Crystals that contain platinum: calculated maximum atomic spin moments

Calculations with BEEF-vdW in VASP supplied the maximum atomic spin moments shown here for 11 crystals that contain platinum. The mean atomic mass needs no calculation beyond the formula itself.

```
crystal        structure  mean atomic mass (u)  max. spin moment of an atom (μB)
MnFe2Pt5          I4/mmm                   143                             3.813
Fe2PdPt5          I4/mmm                   149                             3.269
Fe2NiPt5          I4/mmm                   143                             3.215
Fe2CoPt5          I4/mmm                   143                             3.165
FeCoPtMo          P4/nmm                   101                             2.797
CoPt3         Cu3Au type                   161                             2.040
Al7Co3Ni2Pt2        P2/m                    62                             0.767
Ni2Pt          CdI2 type                   104                             0.747
Al7Co4NiPt2           Pm                    62                             0.734
Al7Co5Pt2           P2/m                    62                             0.700
Al7CoNi4Pt2           Pm                    62                             0.580
```

Values of maximum atomic spin moment range from 0.580 μB for Al7CoNi4Pt2 up to 3.813 μB for MnFe2Pt5. As a rule, though not always, the entries with a higher mean atomic mass also show a larger maximum atomic spin moment. For CoPt3 (mean atomic mass 161 u, maximum atomic spin moment 2.040 μB) and MnFe2Pt5 (mean atomic mass 143 u, maximum atomic spin moment 3.813 μB), the tendency fails: the higher mean atomic mass belongs to CoPt3, yet its maximum atomic spin moment is smaller. Mean maximum atomic spin moment: 3.252 μB for the 5 crystals that contain iron, 0.928 μB for the others.